# Maximum instantaneous d-shell moment, Sommerfeld coefficient and maximum lasting d-shell moment across crystals of space group I4_1/amd

For 10 crystals of space group I4_1/amd, the maximum instantaneous d-shell moment, Sommerfeld coefficient and maximum lasting d-shell moment were calculated with PBEsol+DMFT. The calculations were run in w2dynamics, and the results are collected in the table below. Before these calculations, all structures were relaxed with r2SCAN. The calculations assume a paramagnet at 600 K.

| crystal | max. instantaneous moment of a d shell (μB) | Sommerfeld coefficient γ (mJ/(K²·mol of atoms)) | max. lasting moment of a d shell (μB) |
|---|---|---|---|
| MnB | 2.27 | 16.7 | 1.318 |
| VO2 | 1.58 | 12.3 | 0.808 |
| Al2Co | 1.31 | 2.0 | 0.160 |
| TiB | 1.58 | 1.3 | 0.098 |
| TiSe2 | 1.50 | 0.5 | 0.065 |
| NbO2 | 1.46 | 0.7 | 0.038 |
| TiB2 | 1.56 | 0.1 | 0.035 |
| Al2Ni | 0.93 | 0.9 | 0.035 |
| HfCuN2 | 0.44 | 0.8 | 0.022 |
| TiS2 | 1.46 | 0.2 | 0.000 |

- A larger Sommerfeld coefficient usually goes together with a larger maximum lasting d-shell moment in this table.
- The tendency does not hold for Al2Ni and TiSe2. Of the two, Al2Ni has the larger Sommerfeld coefficient, at 0.9 mJ/(K²·mol of atoms) compared with 0.5 mJ/(K²·mol of atoms). Its maximum lasting d-shell moment, however, is smaller: 0.035 μB compared with 0.065 μB.
- Averaged over the 4 crystals that contain titanium, the Sommerfeld coefficient is 0.5 mJ/(K²·mol of atoms). The remaining crystals average 5.6 mJ/(K²·mol of atoms).
- The Sommerfeld coefficient ranges from 0.1 mJ/(K²·mol of atoms) for TiB2 to 16.7 mJ/(K²·mol of atoms) for MnB.